Using GPAW and r2SCAN, we determined the lattice parameter a and minimum direct gap of 10 crystals of space group I-42d that contain selenium. The table summarizes these results.

| crystal | a (Å) | minimum direct gap (eV) |
|---|---|---|
| KGaSe2 | 7.27 | 2.32 |
| InAgSe2 | 6.15 | 0.38 |
| GaAgSe2 | 6.02 | 0.81 |
| AlAgSe2 | 6.01 | 1.76 |
| LiInSe2 | 6.00 | 2.11 |
| GeSe2 | 5.94 | 2.23 |
| ZnCdSe2 | 5.91 | 1.36 |
| LiGaSe2 | 5.88 | 2.70 |
| AlCuSe2 | 5.61 | 1.48 |
| CuBSe2 | 5.30 | 1.72 |

The values gave no indication of a clear link between the lattice parameter a and the minimum direct gap. The lattice parameter a ranged from 5.30 Å for CuBSe2 to 7.27 Å for KGaSe2. Replacing one element by the next heavier member of its group increased the lattice parameter a at each step: AlAgSe2 6.01 Å, GaAgSe2 6.02 Å, InAgSe2 6.15 Å.